# Table of Young's modulus and bulk modulus for crystals that contain cobalt

Below are Young's modulus and bulk modulus for 18 crystals that contain cobalt. They come from calculations with EAM, carried out in LAMMPS. The mean atomic mass needs no calculation, since it follows from the formula of each crystal.

```json
[
  {"crystal": "CoPt", "structure": "P4/mmm", "Young's modulus (GPa)": 182.95, "mean atomic mass (u)": 127, "bulk modulus (GPa)": 236},
  {"crystal": "Fe3Co2Pt", "structure": "P-3m1", "Young's modulus (GPa)": 215.80, "mean atomic mass (u)": 80, "bulk modulus (GPa)": 229},
  {"crystal": "Ta5Co11", "structure": "P4mm", "Young's modulus (GPa)": 210.79, "mean atomic mass (u)": 97, "bulk modulus (GPa)": 227},
  {"crystal": "CoNiPt2", "structure": "Cm", "Young's modulus (GPa)": 159.72, "mean atomic mass (u)": 127, "bulk modulus (GPa)": 222},
  {"crystal": "FeCoNi5Pt", "structure": "Immm", "Young's modulus (GPa)": 187.43, "mean atomic mass (u)": 75, "bulk modulus (GPa)": 192},
  {"crystal": "FeCoPd2", "structure": "P4/mmm", "Young's modulus (GPa)": 159.88, "mean atomic mass (u)": 82, "bulk modulus (GPa)": 186},
  {"crystal": "CoNi2Pt", "structure": "R-3m", "Young's modulus (GPa)": 161.02, "mean atomic mass (u)": 93, "bulk modulus (GPa)": 183},
  {"crystal": "FeCoNi5Pt", "structure": "P4/mmm", "Young's modulus (GPa)": 179.65, "mean atomic mass (u)": 75, "bulk modulus (GPa)": 182},
  {"crystal": "Co9Cu", "structure": "Amm2", "Young's modulus (GPa)": 176.67, "mean atomic mass (u)": 59, "bulk modulus (GPa)": 182},
  {"crystal": "FeCo2Pt", "structure": "Cm", "Young's modulus (GPa)": 122.63, "mean atomic mass (u)": 92, "bulk modulus (GPa)": 181},
  {"crystal": "Fe6Co5Ni", "structure": "Cmmm", "Young's modulus (GPa)": 170.55, "mean atomic mass (u)": 57, "bulk modulus (GPa)": 177},
  {"crystal": "Co9Ag", "structure": "Amm2", "Young's modulus (GPa)": 151.35, "mean atomic mass (u)": 64, "bulk modulus (GPa)": 175},
  {"crystal": "Ta6Co7", "structure": "R-3m", "Young's modulus (GPa)": 138.42, "mean atomic mass (u)": 115, "bulk modulus (GPa)": 170},
  {"crystal": "Co3NiCu2", "structure": "C2/m", "Young's modulus (GPa)": 176.11, "mean atomic mass (u)": 60, "bulk modulus (GPa)": 162},
  {"crystal": "FeCoNiPd", "structure": "P2/m", "Young's modulus (GPa)": 140.21, "mean atomic mass (u)": 70, "bulk modulus (GPa)": 156},
  {"crystal": "Al2CoPd6", "structure": "Cm", "Young's modulus (GPa)": 127.99, "mean atomic mass (u)": 83, "bulk modulus (GPa)": 155},
  {"crystal": "Fe3CoNi2", "structure": "P3m1", "Young's modulus (GPa)": 133.79, "mean atomic mass (u)": 57, "bulk modulus (GPa)": 150},
  {"crystal": "Co2Ni2Cu3Pd", "structure": "Pmm2", "Young's modulus (GPa)": 140.04, "mean atomic mass (u)": 67, "bulk modulus (GPa)": 139}
]
```

The bulk modulus is highest for CoPt, with 236 GPa, and lowest for Co2Ni2Cu3Pd, with 139 GPa. Broadly, a higher bulk modulus comes with a higher Young's modulus in this table, although the pattern is not strict. For FeCo2Pt and FeCoNiPd the order is different: FeCo2Pt has the higher bulk modulus (181 GPa versus 156 GPa), while its Young's modulus (122.63 GPa) is lower than that of FeCoNiPd (140.21 GPa). Taking the 7 crystals that contain platinum separately, their mean bulk modulus comes to 204 GPa, while the others average 171 GPa.

Calculations of this kind do not show whether all of these crystals can be made. Some of them exist only on paper.